### Computed Fermi velocity, elastic constant C44 and bulk modulus of elemental crystals

Here you will find calculated values of the Fermi velocity, elastic constant C44 and bulk modulus for 9 elemental crystals. The calculations were done with PBE in the unnamed code.

```
crystal	structure	mean Fermi velocity (×10⁵ m/s)	C44 (GPa)	bulk modulus (GPa)
Al	fcc	15.044	34.99	78.3
Ag	fcc	13.904	41.57	91.5
Cu	fcc	10.784	79.83	142.4
Ir	fcc	7.573	256.81	349.1
Rh	fcc	5.967	187.03	258.1
Cr	bcc	5.234	102.15	259.5
Fe	bcc	3.969	106.04	194.7
Fe	hcp	3.598	173.82	291.9
Ti	hcp	2.715	43.31	112.0
```

Looking at the elastic constant C44 and the bulk modulus side by side, the two tend to rise together. Not every pair follows the trend. Rh, whose elastic constant C44 is higher than that of Cr (187.03 GPa versus 102.15 GPa), has a bulk modulus of 258.1 GPa, which is lower than the 259.5 GPa found for Cr.